### Crystals that contain tin: shear modulus and transverse speed of sound

The table lists the shear modulus and transverse speed of sound of 17 crystals that contain tin, calculated with SevenNet-l3i5 in SevenNet 0.13.0. Unlike the other columns, the mean atomic mass comes from the formula, not from the calculations.

| crystal | structure | shear modulus (GPa) | mean atomic mass (u) | transverse speed of sound (km/s) |
|---|---|---|---|---|
| SnS2O6 | Pa-3 | 23 | 30.98 | 2.6 |
| SiGeSnPbO8 | Imm2 | 89 | 46.22 | 3.6 |
| ZnSnO3 | R32 | 49 | 46.42 | 2.7 |
| Ge3Sn3N8 | R-3m | 103 | 49.01 | 3.9 |
| TiSnS4 | Pc | 21 | 49.14 | 2.3 |
| TiSn3S8 | R-3m | 20 | 55.04 | 2.3 |
| ZrHf2SnO8 | Pm | 59 | 57.91 | 2.7 |
| Si2Ge3Sn | P3m1 | 29 | 65.46 | 2.5 |
| Si3Ge11Sn2 | Pm | 26 | 70.04 | 2.4 |
| MgSnAs2 | R3m | 13 | 73.21 | 1.8 |
| SiSn | Pmma | 24 | 73.40 | 2.3 |
| SiGeSn2 | P-4m2 | 23 | 84.53 | 2.1 |
| Si2GeSn5 | Cm | 18 | 90.29 | 1.9 |
| Si3Sn7 | R3m | 16 | 91.52 | 1.8 |
| Ni3Pd3Sn2 | Pmm2 | 34 | 91.59 | 1.8 |
| CaSn3 | Cu3Au type | 8 | 99.05 | 1.1 |
| Ta6HgSn | Pm-3 | 35 | 175.62 | 1.5 |

Where the transverse speed of sound is higher, the shear modulus tends to be higher as well. TiSnS4 breaks this tendency: its transverse speed of sound is higher than that of Ta6HgSn (2.3 km/s against 1.5 km/s), yet its shear modulus is lower (21 GPa against 35 GPa). Of these, Ge3Sn3N8 has the highest shear modulus (103 GPa) and CaSn3 the lowest shear modulus (8 GPa).